## Crystals of four elements, calculated Young's modulus, volume per atom, Debye temperature and Poisson's ratio

Listed: Young's modulus, volume per atom, Debye temperature and Poisson's ratio of 13 crystals of four elements. All values were calculated with MACE-MPA-0 in MACE.

| crystal | Young's modulus (GPa) | volume per atom (Å³) | elastic Debye temperature (K) | Poisson's ratio |
|---|---|---|---|---|
| HfVCN (R3m) | 337.87 | 10.544 | 549.48 | 0.2700 |
| ZrHfTiN3 (C2/c) | 334.15 | 11.268 | 567.93 | 0.2858 |
| In2Fe9GeC3 (P-3m1) | 257.01 | 11.421 | 514.56 | 0.2977 |
| Ta3Nb3CN5 (Pm) | 259.69 | 11.551 | 440.04 | 0.3631 |
| ScAlIn2O6 (P-6m2) | 180.60 | 12.273 | 516.59 | 0.3112 |
| Sr2ZrTaO6 (P4/mmm) | 198.10 | 14.055 | 475.03 | 0.2973 |
| Al3AsP2O12 (C2) | 63.21 | 14.255 | 447.66 | 0.0650 |
| Li5ZrAs2N (P4/mmm) | 101.04 | 15.150 | 453.59 | 0.2382 |
| Li2ScAsS4 (C2/m) | 88.27 | 18.134 | 432.05 | 0.2471 |
| Zn3Ag3GeSn (Pm) | 20.73 | 18.183 | 121.40 | 0.4382 |
| La2Al4Ag3Au3 (Amm2) | 107.25 | 20.248 | 263.07 | 0.2970 |
| SrTiNiAs2 (I-4m2) | 75.54 | 20.572 | 276.56 | 0.3145 |
| Mg2BeSeS2 (P3m1) | 40.84 | 21.626 | 289.79 | 0.3765 |

A tendency is seen for the volume per atom to be smaller in crystals whose Debye temperature is higher. Mg2BeSeS2 and Zn3Ag3GeSn run against this. Mg2BeSeS2 has the higher Debye temperature (289.79 K against 121.40 K), but its volume per atom, 21.626 Å³, is larger than the 18.183 Å³ of Zn3Ag3GeSn. The tendency is also not followed by Sr2ZrTaO6 when compared with Ta3Nb3CN5. Although a higher Debye temperature is recorded for Sr2ZrTaO6 (475.03 K, against 440.04 K for Ta3Nb3CN5), its volume per atom of 14.055 Å³ is larger than that of Ta3Nb3CN5, which is 11.551 Å³. Ta3Nb3CN5 and Li2ScAsS4 have nearly the same Debye temperature (440.04 K and 432.05 K) but clearly different volumes per atom (11.551 Å³ and 18.134 Å³).